# Single layers that contain sulfur, band gap and mean nearest-neighbour distance

Listed below are the band gap and mean nearest-neighbour distance of 9 single layers that contain sulfur, as calculated with LDA in CP2K.

| crystal | band gap (eV) | mean nearest-neighbour distance (Å) |
|---|---|---|
| Fe4SeS3 | 0.00 | 2.1440 |
| Si3SnSe4S4 | 0.19 | 2.3911 |
| ZrTiSnS6 | 0.65 | 2.4350 |
| SiSn3Se4S4 | 0.57 | 2.4711 |
| In6Se5S | 1.69 | 2.5836 |
| ZrTiSeS2O3 | 0.45 | 1.9759 |
| SiSeS | 0.56 | 2.3536 |
| Sn4SeS3 | 0.78 | 2.6051 |
| CrS2 | 0.00 | 2.2601 |

- In most cases, the crystal with the larger band gap also has the larger mean nearest-neighbour distance.
- An exception: ZrTiSeS2O3 has a band gap of 0.45 eV and CrS2 one of 0.00 eV, so the band gap of ZrTiSeS2O3 is larger. Even so, the mean nearest-neighbour distance of ZrTiSeS2O3 (1.9759 Å) is smaller than that of CrS2 (2.2601 Å).
- The mean nearest-neighbour distance is largest for Sn4SeS3 (2.6051 Å) and smallest for ZrTiSeS2O3 (1.9759 Å).